We tabulate the density of states near the Fermi level, change in volume per atom and distance to the site's neighbours for 6 antimony-doped crystals. Every entry was calculated. The method is HSEsol, and the program is the unnamed code.

```
crystal  crystal structure                      defect  DOS within 0.4 eV of the Fermi level (states/eV per atom)  change in volume (%)  mean distance to neighbours (Å)
Zr5Si3            P6_3/mcm  Sb-doped, cell of 48 atoms                                                        0.4                   0.9                             2.97
WSi2                I4/mmm  Sb-doped, cell of 48 atoms                                                        0.2                   2.4                             2.74
Ti5Sn3            P6_3/mcm  Sb-doped, cell of 32 atoms                                                        0.5                  -0.1                             2.87
Hf5Si3            P6_3/mcm  Sb-doped, cell of 32 atoms                                                        0.4                   1.4                             2.94
InP              rock salt  Sb-doped, cell of 32 atoms                                                        0.4                   2.2                             2.88
CoPtO2                R-3m  Sb-doped, cell of 28 atoms                                                        0.3                   5.1                             1.98
```

Crystals with a larger change in volume per atom mostly have a lower density of states near the Fermi level. This is a tendency, not a strict rule. Compare Sb-doped CoPtO2 with Sb-doped WSi2. The change in volume per atom is larger for Sb-doped CoPtO2, at 5.1 % against 2.4 %. The density of states near the Fermi level of Sb-doped CoPtO2, 0.3 states/eV per atom, is nevertheless higher than that of Sb-doped WSi2, 0.2 states/eV per atom. The change in volume per atom ranges from -0.1 % to 5.1 %. The low end is Sb-doped Ti5Sn3. The high end is Sb-doped CoPtO2.